## Computed bulk modulus, longitudinal speed of sound and transverse speed of sound across crystals of space group Pm-3m

Using UPET 0.3.1 with PET-OMat-S, we computed the bulk modulus, longitudinal speed of sound and transverse speed of sound for a set of 12 crystals of space group Pm-3m, listed in the table that follows. One column, the mean atomic mass, is simply worked out from the formula rather than calculated.

| crystal | bulk modulus (GPa) | longitudinal speed of sound (km/s) | mean atomic mass (u) | transverse speed of sound (km/s) |
|---|---|---|---|---|
| GaFe3C | 200 | 6.71 | 50 | 3.840 |
| Sc3SnN | 103 | 6.20 | 54 | 3.657 |
| Hf3VN4 | 256 | 6.13 | 80 | 3.485 |
| FeNi3O4 | 186 | 6.73 | 37 | 3.447 |
| Al8Pt3Ru5 | 196 | 5.96 | 82 | 3.427 |
| Ti8Mn4Be3Os | 155 | 6.15 | 51 | 3.190 |
| TiCo3C | 219 | 6.43 | 47 | 2.985 |
| Ti3NiSi8 | 103 | 6.29 | 36 | 2.845 |
| CoNi3H4 | 211 | 6.10 | 30 | 2.743 |
| Sr3PCl3 | 34 | 4.61 | 57 | 2.718 |
| Cd3CoO4 | 137 | 5.15 | 58 | 2.462 |
| Mn4P | 53 | 3.94 | 50 | 1.883 |

The longitudinal speed of sound and the transverse speed of sound follow each other fairly well. A higher longitudinal speed of sound usually means a higher transverse speed of sound. An exception to this trend shows up with TiCo3C and Hf3VN4. Although TiCo3C has the higher longitudinal speed of sound of the two (6.43 km/s against 6.13 km/s), its transverse speed of sound is lower, at 2.985 km/s against 3.485 km/s. Close in longitudinal speed of sound (6.20 km/s and 6.29 km/s), Sc3SnN and Ti3NiSi8 still end up well apart in transverse speed of sound (3.657 km/s and 2.845 km/s).